**Tabulated surface energy, work function, mean nearest-neighbour distance and density of states near the Fermi level of films with (110) faces that contain tin**

The table below lists the surface energy, work function, mean nearest-neighbour distance and density of states near the Fermi level of 9 films with (110) faces that contain tin, calculated with PBEsol in Quantum ESPRESSO.

```
crystal,crystal structure,film,surface energy (J/m²),work function (eV),mean nearest-neighbour distance (Å),DOS within 0.2 eV of the Fermi level (states/eV per atom)
Na2HgSn(110),F-43m,7.6 Å,0.385,2.5,3.029,0.3
LiMgSn(110),half-Heusler,4.5 Å,0.549,3.4,2.830,0.8
SrSnP(110),P4/nmm,9.2 Å,0.442,3.5,2.631,0.2
CuSn4(110),Ccce,8.3 Å,0.534,4.1,2.653,0.4
Sn(110),I4_1/amd,6.2 Å,0.736,4.2,2.973,0.9
LiAg2Sn(110),Heusler,6.9 Å,0.822,4.3,2.747,0.4
Ni3Sn4(110),C2/m,11.4 Å,1.276,4.5,2.534,0.6
ZnCo2Sn(110),P4/mmm,4.3 Å,1.231,4.5,2.490,1.3
Ni2AuSn(110),Heusler,8.6 Å,1.249,4.9,2.591,0.6
```

With 4.9 eV, the work function of Ni2AuSn(110) is the largest in the table. That of Na2HgSn(110), 2.5 eV, is the smallest. For most pairs of crystals, the one with the larger work function also has the higher surface energy. The trend does not hold for SrSnP(110) and LiMgSn(110). Although the work function of SrSnP(110) is larger, at 3.5 eV compared with 3.4 eV, its surface energy is lower: 0.442 J/m² against 0.549 J/m².